For 9 crystals of space group Imm2 that contain nitrogen, we calculated band gap, density and lattice parameter a with PBEsol as implemented in CP2K, and the results are collected below. The mean atomic mass column is not a result of the calculations but follows from the formula.

```
crystal	band gap (eV)	mean atomic mass (u)	density (g/cm³)	a (Å)
TaVN2	0.00	65	11.3	2.849
TaCrN2	0.00	65	11.6	2.856
TaWN2	0.00	98	15.8	2.893
TaMoN2	0.00	76	12.3	2.906
In2B3PN4	0.00	35	5.5	3.008
Al2InN3	1.70	35	4.8	3.233
Ga2InN3	0.56	49	6.4	3.299
NaNO2	2.44	17	2.1	3.590
Ti3MoN2	0.00	45	6.1	4.142
```

At one end of the lattice parameter a range we find Ti3MoN2 with 4.142 Å, and at the other end TaVN2 with 2.849 Å. For most of these crystals, a higher mean atomic mass goes along with a smaller lattice parameter a. The tendency does not hold for TaWN2 compared with TaVN2. Although the mean atomic mass of TaWN2 is higher, at 98 u against 65 u, its lattice parameter a of 2.893 Å is larger than the 2.849 Å of TaVN2. Look at TaCrN2 2.856 Å, TaMoN2 2.906 Å, TaWN2 2.893 Å: a single element moves down its group, yet the lattice parameter a follows no steady trend. Averaged over the 4 crystals that contain tantalum, the lattice parameter a is 2.876 Å, compared with 3.454 Å for the rest.

Band gaps calculated with PBEsol are usually smaller than measured ones.